We ran r2SCAN calculations in VASP for 12 point defects in crystals that contain germanium, and the table gives their distance to the site's neighbours, density of states near the Fermi level and change in volume per atom.

<table>
<tr><th>crystal</th><th>crystal structure</th><th>defect</th><th>mean distance to neighbours (Å)</th><th>DOS within 0.4 eV of the Fermi level (states/eV per atom)</th><th>change in volume (%)</th></tr>
<tr><td>Si2GeC</td><td>P-4m2</td><td>25% Al</td><td>2.057</td><td>0.127</td><td>1.585</td></tr>
<tr><td>Si4GeSn3</td><td>P3m1</td><td>16.7% In</td><td>2.607</td><td>0.144</td><td>-0.020</td></tr>
<tr><td>Si4Ge3Sn</td><td>P3m1</td><td>P-doped, cell of 32 atoms</td><td>2.400</td><td>0.154</td><td>-0.710</td></tr>
<tr><td>W4Si5Ge3</td><td>Amm2</td><td>As-doped, cell of 36 atoms</td><td>2.680</td><td>0.156</td><td>0.694</td></tr>
<tr><td>NiPdGe</td><td>P4/nmm</td><td>Sn-doped, cell of 24 atoms</td><td>2.616</td><td>0.224</td><td>2.287</td></tr>
<tr><td>PdPtSiGe</td><td>Pm</td><td>25% Ga</td><td>2.674</td><td>0.241</td><td>-0.659</td></tr>
<tr><td>Si3Ge4Sn3C2</td><td>Pmm2</td><td>25% As</td><td>2.537</td><td>0.248</td><td>0.861</td></tr>
<tr><td>TiGe2</td><td>Fddd</td><td>25% Hf</td><td>2.839</td><td>0.342</td><td>2.754</td></tr>
<tr><td>GeSb2Te4</td><td>R-3m</td><td>Li-doped, cell of 28 atoms</td><td>2.943</td><td>0.413</td><td>-0.805</td></tr>
<tr><td>Mo3Ge</td><td>Pm-3n</td><td>16.7% W</td><td>2.872</td><td>0.475</td><td>0.286</td></tr>
<tr><td>Ti4Si3Ge</td><td>Fmmm</td><td>16.7% Al</td><td>2.775</td><td>0.558</td><td>0.741</td></tr>
<tr><td>Hf3Ge2</td><td>P4/mbm</td><td>16.7% Zr</td><td>2.802</td><td>0.588</td><td>0.708</td></tr>
</table>

In this table, the distance to the site's neighbours and the change in volume per atom are not related in any clear way. No crystal here exceeds the change in volume per atom of TiGe2 with 25% Hf, which is 2.754 %, and none falls below that of Li-doped GeSb2Te4, which is -0.805 %. A close match in distance to the site's neighbours does not mean a close change in volume per atom: TiGe2 with 25% Hf (2.839 Å, 2.754 %) and Mo3Ge with 16.7% W (2.872 Å, 0.286 %) show this.